This table lists the mean nearest-neighbour distance, density and effective hole mass of 10 crystals of space group Cm that contain nitrogen. All values were calculated with PBEsol in GPAW 26.7.0.

| crystal | mean nearest-neighbour distance (Å) | density (g/cm³) | hole mass (mₑ) |
|---|---|---|---|
| GaAlN2 | 1.912 | 4.637 | 0.58 |
| YSc4InN6 | 2.226 | 5.439 | 0.41 |
| YScC3N6 | 1.411 | 3.323 | 1.28 |
| InAlN2 | 1.961 | 5.505 | 0.46 |
| ScAlN2 | 2.087 | 4.242 | 0.48 |
| AlInB3N5 | 1.663 | 4.952 | 0.90 |
| YSc3InN5 | 2.240 | 5.635 | 0.54 |
| TiSiN2O | 1.727 | 3.046 | 1.53 |
| Sc3AlInN5 | 2.157 | 5.286 | 0.58 |
| SiGeSnN4 | 1.906 | 6.244 | 0.65 |

For TiSiN2O the effective hole mass is 1.53 mₑ. No crystal in the table goes above that. For YSc4InN6 it is 0.41 mₑ, and none goes below. Now compare effective hole mass and mean nearest-neighbour distance. Crystals with a larger effective hole mass mostly have a smaller mean nearest-neighbour distance. This is a tendency, not a strict rule. The trend does not hold for every pair. Compare YSc3InN5 with InAlN2. The effective hole mass of YSc3InN5 is 0.54 mₑ, that of InAlN2 is 0.46 mₑ. But the mean nearest-neighbour distance of YSc3InN5 is larger, at 2.240 Å against 1.961 Å. Look at the 5 crystals that contain indium. On average their effective hole mass is 0.58 mₑ. For all the others it is 0.90 mₑ.